Below are calculated formation energy, band gap and density of states near the Fermi level for 11 crystals that contain aluminium. The values come from LDA calculations run in Quantum ESPRESSO 7.5.

| crystal | formation energy (eV/atom) | band gap (eV) | DOS within 0.2 eV of the Fermi level (states/eV per atom) |
|---|---|---|---|
| Al3PN2 (P3m1) | -1.040 | 0.00 | 0.130 |
| Al3Ni5 (Cmmm) | -0.593 | 0.00 | 0.466 |
| ScAlSb2 (P4/mmm) | -0.429 | 0.00 | 0.395 |
| RbZn2Al2 (I4/mmm) | 0.153 | 0.00 | 0.528 |
| ZrAlIr4 (F-43m) | -0.366 | 0.00 | 0.737 |
| TaAl2Cu (P4/mmm) | -0.269 | 0.00 | 0.251 |
| HfTaAlN3 (P3m1) | -1.608 | 0.00 | 0.192 |
| Al6NiRu (P-6m2) | -0.434 | 0.00 | 0.349 |
| Al3Pt2 (P-3m1) | -1.018 | 0.00 | 0.169 |
| Al3Pd5 (Cmmm) | -0.872 | 0.00 | 0.336 |
| TaAl2Ni (I-4m2) | -0.215 | 0.00 | 0.751 |

In the table, HfTaAlN3 has the lowest formation energy, -1.608 eV/atom, and RbZn2Al2 the highest, 0.153 eV/atom. A higher formation energy mostly goes with a higher density of states near the Fermi level. Compare TaAl2Cu and Al3Ni5: formation energy -0.269 eV/atom and -0.593 eV/atom, density of states near the Fermi level 0.251 states/eV per atom and 0.466 states/eV per atom. Despite the higher formation energy, TaAl2Cu has the lower density of states near the Fermi level.